Using PBE in GPAW, we computed the effective electron mass and band gap of 9 crystals of space group Cc. The table summarizes these results. All structures had been relaxed with PBEsol before these calculations. The mean atomic mass column requires no calculation. The formula alone determines it.

```
crystal     mean atomic mass (u)  electron mass (mₑ)  band gap (eV)
GeCN2O                        26               0.815           4.06
Cd3TeSeS                      96               0.073           0.56
ZnSiS3                        38               0.627           2.58
MgSiS3                        30               0.806           2.82
AlGaInN3                      42               0.168           1.36
AlGa2As3                      65               0.061           1.02
LiPSe2                        49               0.382           0.56
TaCu3As2I2                    97               1.294           0.46
AlGa2N3                       35               0.219           2.60
```

At 4.06 eV, GeCN2O shows the largest band gap of the set. TaCu3As2I2 shows the smallest, with 0.46 eV. Crystals with a larger band gap tend to have a lower mean atomic mass. The trend is not strict.

AlGa2As3 and LiPSe2 form an exception. AlGa2As3 leads in band gap, with 1.02 eV against 0.56 eV. Its mean atomic mass is higher nonetheless, with 65 u against 49 u. The 3 crystals that contain nitrogen have a mean band gap of 2.67 eV. The remaining crystals average 1.33 eV.